**Band gap on the k-point mesh, maximum atomic spin moment and formation energy of crystals of space group C2/m**

Calculations with PBE+U in VASP were performed for 8 crystals of space group C2/m, and the resulting band gap on the k-point mesh, maximum atomic spin moment and formation energy are collected in the table below. Gaps under 0.1 eV are given as zero. Unlike the other columns, the mean atomic mass was not calculated but derived from the formula.

| crystal | gap on the k-point mesh (eV) | max. spin moment of an atom (μB) | mean atomic mass (u) | formation energy (eV/atom) |
|---|---|---|---|---|
| NaHf2FeF11 | 4.43 | 3.80 | 43.0 | −3.756 |
| NaHf2MnF11 | 5.22 | 4.69 | 42.9 | −3.838 |
| Rb2Nb4Ni2O13 | 2.15 | 1.79 | 41.3 | −2.615 |
| SrCr2O5 | 0.18 | 2.91 | 34.0 | −2.362 |
| Sr2Mn6O13 | 0.00 | 3.52 | 33.9 | −2.173 |
| Ca2Co3O5 | 1.91 | 2.56 | 33.7 | −1.990 |
| K2Ni2O3F2 | 1.53 | 2.03 | 31.3 | −1.669 |
| Mg3VNi3O8 | 1.66 | 1.78 | 28.5 | −2.211 |

- As a rule, the crystals with the larger maximum atomic spin moment are also those with the higher mean atomic mass.
- This does not hold for Sr2Mn6O13 and Rb2Nb4Ni2O13. The maximum atomic spin moment of Sr2Mn6O13 is larger (3.52 μB against 1.79 μB), but its mean atomic mass is lower (33.9 u against 41.3 u).
- Of the crystals listed, NaHf2MnF11 has the largest maximum atomic spin moment, at 4.69 μB, and Mg3VNi3O8 the smallest, at 1.78 μB.
- Rb2Nb4Ni2O13 and Mg3VNi3O8 have nearly the same maximum atomic spin moment (1.79 μB and 1.78 μB), but clearly different values of the mean atomic mass (41.3 u and 28.5 u).